### Distance to the site's neighbours and change in volume per atom of aluminium-doped crystals

This memo covers 16 aluminium-doped crystals. For each one the table gives the distance to the site's neighbours and change in volume per atom, calculated with PBE in VASP.

```
crystal   crystal structure                      defect  mean distance to neighbours (Å)  change in volume (%)
Nb6InSn                Pm-3  Al-doped, cell of 32 atoms                             2.89                 -0.79
ZnAu              CsCl type  Al-doped, cell of 32 atoms                             2.72                  0.14
GaInSbAs               P3m1  Al-doped, cell of 32 atoms                             2.62                 -1.31
NiSbS                 P2_13  Al-doped, cell of 24 atoms                             2.60                  2.87
Ge                  diamond  Al-doped, cell of 32 atoms                             2.49                  0.13
CdSe            zinc blende  Al-doped, cell of 32 atoms                             2.46                 -0.28
Co3NiSi8              Pm-3m  Al-doped, cell of 24 atoms                             2.38                  0.94
Si3C                   P3m1  Al-doped, cell of 32 atoms                             2.33                  5.73
CuInS2                I-42d  Al-doped, cell of 32 atoms                             2.31                 -1.88
ScN               rock salt  Al-doped, cell of 32 atoms                             2.19                 -1.41
MgZnO2                 C2/m  Al-doped, cell of 36 atoms                             1.99                  0.72
SiC                  P6_3mc  Al-doped, cell of 48 atoms                             1.99                  0.68
Ti5SiN8                 I-4  Al-doped, cell of 28 atoms                             1.88                 -0.79
GaInO3                   Cm  Al-doped, cell of 30 atoms                             1.83                 -0.98
Fe2SiO4              spinel  Al-doped, cell of 28 atoms                             1.80                  0.96
B3PN2                    Cm  Al-doped, cell of 36 atoms                             1.77                  4.10
```

Knowing the change in volume per atom of a crystal in this set tells me little about its distance to the site's neighbours.